## Calculated lattice parameter c and volume per atom across crystals of space group P2/m that contain phosphorus

We compute the lattice parameter c and volume per atom of 8 crystals of space group P2/m that contain phosphorus with PBE, using CP2K, and collect the results in the table.

```
crystal     c (Å)  volume per atom (Å³)
V2PNO      6.0613                14.946
Nb2PNO     6.3025                17.865
LuScBiP    7.3205                24.055
Y4PClO4    6.7244                17.138
AlSbP2Cl2  7.2903                23.181
CaZn2AsP   6.2327                22.457
SnPbP2     7.3012                28.529
AlSbP2F2   5.8007                19.739
```

The lattice parameter c reaches its maximum for LuScBiP (7.3205 Å) and its minimum for AlSbP2F2 (5.8007 Å). Crystals with a larger volume per atom mostly have a larger lattice parameter c as well. One exception involves CaZn2AsP and Y4PClO4. The volume per atom of CaZn2AsP is larger (22.457 Å³ against 17.138 Å³), but its lattice parameter c is smaller (6.2327 Å against 6.7244 Å).